Crystals that contain silicon: formation energy and mean nearest-neighbour distance

The table below lists the formation energy and mean nearest-neighbour distance of 9 crystals that contain silicon, all calculated with r2SCAN in VASP.

```
crystal,structure,formation energy (eV/atom),mean nearest-neighbour distance (Å)
SrIn2Si2,I4/mmm,-0.1298,2.78
K3AuSi4,Pmmn,-0.2075,2.76
Si3Sn6Pb,Cm,0.1387,2.59
Pd2Si,P6_3/mmc,-0.4824,2.53
Hf2V2Si3Ge,Pm,-0.5051,2.50
Si3Sn,Fmm2,0.2089,2.42
Si3Ge5,Cm,0.0865,2.40
Si11Ge5,Pm,0.0241,2.37
CoPtIr2Si4,Pm,-0.6674,2.36
```

The highest formation energy in the table belongs to Si3Sn (0.2089 eV/atom), while CoPtIr2Si4 has the lowest (-0.6674 eV/atom). Knowing the mean nearest-neighbour distance of a crystal in this table does not allow a reliable guess at its formation energy. The crystals Si11Ge5 and CoPtIr2Si4 have nearly the same mean nearest-neighbour distance (2.37 Å and 2.36 Å), but clearly different values of formation energy (0.0241 eV/atom and -0.6674 eV/atom).